# Computed defect formation energy, maximum shift of a host atom and outward shift of the neighbours for point defects in crystals that contain silicon

With PET-OMat-S in UPET, the defect formation energy, maximum shift of a host atom and outward shift of the neighbours were calculated for 10 point defects in crystals that contain silicon, and the table collects the results.

| crystal | crystal structure | defect | defect formation energy (eV) | max. shift of a host atom (Å) | mean outward shift of neighbours (Å) |
|---|---|---|---|---|---|
| Mn2RuSi | F-43m | Ru-on-Mn antisite (next to 4 Mn and 4 Si), cell of 32 atoms | -0.329 | 0.0 | 0.04 |
| NiPtIr2Si4 | Pm | Ir-on-Pt antisite, cell of 32 atoms | 0.028 | 0.1 | -0.01 |
| Si2GeSn3N8 | Pm | N vacancy (site 3 of 8), cell of 27 atoms | 1.643 | 0.2 | 0.15 |
| Ti3VSi4 | Pmmm | Si-on-V antisite, cell of 32 atoms | 0.970 | 0.2 | 0.04 |
| Si2CO6 | C2 | C vacancy, cell of 35 atoms | 9.577 | 0.2 | 0.10 |
| Si4SnC5 | Cm | C-on-Si antisite (site 1 of 4), cell of 30 atoms | 3.749 | 0.2 | -0.22 |
| Si2GeC | Cm | Si-on-C antisite (site 3 of 3), cell of 24 atoms | 0.287 | 0.3 | 0.26 |
| Si3GeSn2C4 | R3m | Ge-on-C antisite (site 3 of 4), cell of 30 atoms | 0.063 | 0.3 | 0.27 |
| Si2PbC3 | P6_3mc | Si-on-Pb antisite, cell of 36 atoms | -4.661 | 0.3 | -0.28 |
| Si3Sn | R-3m | Si vacancy (next to 1 Si and 3 Sn), cell of 31 atoms | 1.353 | 0.5 | -0.34 |

In the table, the highest defect formation energy belongs to the C vacancy in Si2CO6 (9.577 eV) and the lowest defect formation energy to the Si-on-Pb antisite in Si2PbC3 (-4.661 eV). No clear relation between defect formation energy and outward shift of the neighbours emerges from the table. All defects are taken as neutral, with energies for atoms exchanged with the pure elements.